**Computed volume per atom and formation energy of crystals that contain arsenic**

Calculated values of the volume per atom and formation energy are reported for 10 crystals that contain arsenic. All calculations were performed with the unnamed plane-wave code at the PBEsol level.

```
crystal      structure  volume per atom (Å³)  formation energy (eV/atom)
Cu3As            Pm-3n                12.774                       0.098
GaB3Sb2AsP          Pm                17.031                       0.217
Al4Ga4As5N3         Pm                17.521                      -0.321
AlAs         NiAs type                17.992                      -0.267
TlBAsP             R3m                19.715                       0.351
ScAsS2            C2/c                21.196                      -1.024
Mg2Si2AsP3          C2                21.313                      -0.384
Al4GaAs5            Cm                22.811                      -0.411
Sc2AlGa3As6       P31m                24.552                      -0.435
SrSiAs              R3                25.124                      -0.477
```

- The volumes per atom range from 12.774 Å³ for Cu3As to 25.124 Å³ for SrSiAs.
- In most cases, the formation energy is lower where the volume per atom is larger.
- One counterexample is found in TlBAsP, whose volume per atom is larger than that of Cu3As (19.715 Å³ against 12.774 Å³) while its formation energy is higher (0.351 eV/atom against 0.098 eV/atom).
- Similar volumes per atom are obtained for ScAsS2 and Mg2Si2AsP3 (21.196 Å³ against 21.313 Å³), whereas their formation energies are clearly distinct (-1.024 eV/atom against -0.384 eV/atom).